### Results on volume per atom, formation energy and density for crystals of three elements

For 7 crystals of three elements, volume per atom, formation energy and density were calculated with MACE 0.3.16 at the MACE-MPA-0 level, and the results are collected below. Unlike the other columns, the mean atomic mass comes from the formula and not from the calculations.

| crystal | structure | volume per atom (Å³) | formation energy (eV/atom) | mean atomic mass (u) | density (g/cm³) |
|---|---|---|---|---|---|
| Zn3CdSe4 | Amm2 | 25.273 | −0.69 | 78 | 5.13 |
| Zn2SeS | Pmc2_1 | 22.009 | −0.76 | 60 | 4.56 |
| TiAl8Pt3 | C222 | 16.675 | −0.52 | 71 | 7.05 |
| MnRh2Sn | Heusler | 15.642 | −0.47 | 95 | 10.07 |
| Ag3AsO4 | P-43n | 15.302 | −0.75 | 58 | 6.27 |
| Fe2Co3Pt3 | R3m | 13.389 | 0.02 | 109 | 13.55 |
| Fe3Co2Pt | P-3m1 | 12.611 | −0.06 | 80 | 10.54 |

At 13.55 g/cm³, the density of Fe2Co3Pt3 is the highest in the set, while Zn2SeS comes lowest with 4.56 g/cm³. Where the formation energy is higher, the density is usually higher too. Against this trend, Zn3CdSe4 has a higher formation energy than Ag3AsO4 (−0.69 eV/atom and −0.75 eV/atom), but its density of 5.13 g/cm³ is lower than the 6.27 g/cm³ of Ag3AsO4.